## Computed density, Fermi velocity, density of states near the Fermi level and lattice parameter a for crystals of space group R3m that contain nitrogen

The table lists the density, Fermi velocity, density of states near the Fermi level and lattice parameter a of 13 crystals of space group R3m that contain nitrogen, calculated with r2SCAN in the unnamed code.

| crystal | density (g/cm³) | mean Fermi velocity (×10⁵ m/s) | DOS within 0.2 eV of the Fermi level (states/eV per atom) | a (Å) |
|---|---|---|---|---|
| ZrTiSiN | 5.342 | 4.8 | 0.516 | 3.123 |
| TiNbN2 | 5.537 | 4.2 | 0.532 | 3.269 |
| TiCrCN | 5.545 | 3.7 | 0.360 | 3.014 |
| ZrVSiN | 5.676 | 3.2 | 0.533 | 3.147 |
| TiMoN2 | 5.939 | 2.6 | 0.572 | 3.134 |
| ZrNbSiN | 6.362 | 3.7 | 0.241 | 3.322 |
| Ti2InN | 6.514 | 2.9 | 0.554 | 3.060 |
| ZrRuSiN | 6.737 | 2.9 | 0.598 | 3.528 |
| TiMoCN | 7.052 | 5.4 | 0.371 | 3.031 |
| NbVCN | 7.058 | 4.7 | 0.415 | 3.051 |
| HfTiN2 | 7.935 | 5.0 | 0.357 | 3.354 |
| ZrWSiN | 9.238 | 3.5 | 0.593 | 3.226 |
| TaMoN | 12.727 | 3.7 | 0.583 | 2.933 |

Of all entries, the density of states near the Fermi level is highest for ZrRuSiN, at 0.598 states/eV per atom, and lowest for ZrNbSiN, at 0.241 states/eV per atom. A higher density of states near the Fermi level is, for the most part, accompanied by a lower Fermi velocity. The tendency does not hold for ZrTiSiN and ZrNbSiN. Although ZrTiSiN has a higher density of states near the Fermi level (0.516 states/eV per atom, against 0.241 states/eV per atom for ZrNbSiN), its Fermi velocity of 4.8 ×10⁵ m/s is higher than the 3.7 ×10⁵ m/s of ZrNbSiN.